The distance to the site's neighbours and substitution energy of 11 silicon-doped crystals that contain arsenic were computed at the SevenNet-0 level with SevenNet. The table below gives the results.

| crystal | crystal structure | defect | mean distance to neighbours (Å) | substitution energy (eV) |
|---|---|---|---|---|
| Rb3As | P6_3/mmc | Si-doped, cell of 24 atoms | 3.87 | 2.18 |
| In3As2P | P3m1 | Si-doped, cell of 24 atoms | 2.60 | 0.93 |
| In2AsP | P-4m2 | Si-doped, cell of 32 atoms | 2.59 | 1.04 |
| Al5GaSb2As4 | Cm | Si-doped, cell of 24 atoms | 2.49 | 1.12 |
| Ga2InAs3 | Imm2 | Si-doped, cell of 30 atoms | 2.49 | 0.84 |
| GaIn2As3 | P3m1 | Si-doped, cell of 36 atoms | 2.48 | 0.75 |
| BaSrPd4As4 | C2/m | Si-doped, cell of 30 atoms | 2.45 | -0.15 |
| Ga3AlAs4 | P-4m2 | Si-doped, +1% biaxial strain in the (001) plane, cell of 32 atoms | 2.44 | 0.66 |
| Ga5As3P2 | R3m | Si-doped, cell of 40 atoms | 2.43 | 0.87 |
| AlGaAsP | P3m1 | Si-doped, cell of 32 atoms | 2.39 | 0.56 |
| VZn2BAs4 | I-4 | Si-doped, cell of 32 atoms | 2.39 | -0.62 |

- Si-doped Rb3As had the highest substitution energy, at 2.18 eV, and Si-doped VZn2BAs4 the lowest, at -0.62 eV.
- A higher substitution energy tended to go with a larger distance to the site's neighbours.
- Against this, Si-doped Al5GaSb2As4 had a higher substitution energy than Si-doped In3As2P (1.12 eV and 0.93 eV), while its distance to the site's neighbours was smaller (2.49 Å and 2.60 Å).
- A further departure was recorded for Si-doped Ga5As3P2 relative to Si-doped GaIn2As3. Its substitution energy was higher (0.87 eV against 0.75 eV), and its distance to the site's neighbours was nevertheless smaller (2.43 Å against 2.48 Å).

The defects were neutral, and their energies refer to atoms exchanged with the pure elements.